## The density of states near the Fermi level, work function and surface energy of films that contain barium

This table brings together 11 films that contain barium and their density of states near the Fermi level, work function and surface energy. The numbers come from PBEsol calculations run in VASP 6.6.1.

```
crystal        crystal structure    film  DOS within 0.2 eV of the Fermi level (states/eV per atom)  work function (eV)  surface energy (J/m²)
BaRh2AsP(100)               I4mm   7.9 Å                                                      0.346               3.858                    1.0
BaSrCuO3(010)               Imm2   4.0 Å                                                      0.745               3.201                    0.8
BaSi2(11-20)              P6/mmm  10.3 Å                                                      0.322               3.116                    0.5
BaScGa8(010)                C2/m   9.2 Å                                                      0.341               3.825                    0.6
BaPb3(0001)                 R-3m   5.7 Å                                                      0.464               2.738                    0.4
BaTl2(10-10)            P6_3/mmc  13.6 Å                                                      0.860               3.939                    0.8
BaPb(001)                   Cmcm   7.2 Å                                                      0.966               2.766                    0.5
Ba2Bi(100)                I4/mmm  10.4 Å                                                      0.719               2.158                    0.4
Ba2Si3Ge(010)               Imm2   9.4 Å                                                      0.399               2.870                    0.8
BaMn2P2(101)              I4/mmm  10.8 Å                                                      0.694               3.958                    1.4
BaSr(010)                   Cmmm  13.4 Å                                                      1.188               2.595                    0.4
```

On the whole, crystals with a larger work function also have a higher surface energy, though not every pair follows this. BaScGa8(010) goes against this: its work function is larger than that of Ba2Si3Ge(010) (3.825 eV against 2.870 eV), yet its surface energy is lower (0.6 J/m² against 0.8 J/m²). With work function values of 3.939 eV and 3.958 eV, BaTl2(10-10) and BaMn2P2(101) are hard to tell apart, but their surface energy of 0.8 J/m² and 1.4 J/m² sets them clearly apart. Looking down the work function column, the largest value belongs to BaMn2P2(101) (3.958 eV) and the smallest to Ba2Bi(100) (2.158 eV).